### Table of band gap and formation energy for crystals that contain scandium

The following table gives the band gap and formation energy of 9 crystals that contain scandium. The values are results of PBEsol calculations carried out in SIESTA 5.4.2. The mean atomic mass is not a calculated result. It follows directly from the chemical formula.

```
crystal	structure	mean atomic mass (u)	band gap (eV)	formation energy (eV/atom)
LaScGe	I4/mmm	85.5	0.000	-0.747
ScCoTe	half-Heusler	77.2	0.992	-0.782
Y2Sc2Ga3N7	Imm2	41.1	0.922	-1.323
Sc2GaN3	P-3m1	33.6	0.560	-1.647
ScPb2AsO6	P4/mmm	63.0	0.000	-1.812
Sc2Ge2O7	C2/m	31.6	3.999	-2.567
ScAlO3	cubic perovskite	24.0	1.455	-3.144
Sc3GaO6	Cm	30.1	3.655	-3.294
YScO3	P2/m	36.4	3.521	-3.757
```

The formation energy and the mean atomic mass broadly go together: crystals whose formation energy is higher mostly have a higher mean atomic mass. The tendency fails for Sc2Ge2O7 relative to YScO3: the formation energy is higher for Sc2Ge2O7 (-2.567 eV/atom, as against -3.757 eV/atom), whereas the mean atomic mass is lower (31.6 u, as against 36.4 u).

Of the crystals in the table, LaScGe has the highest formation energy, at -0.747 eV/atom, and YScO3 the lowest, at -3.757 eV/atom. The 5 crystals that contain oxygen have a mean formation energy of -2.915 eV/atom, the remainder one of -1.125 eV/atom.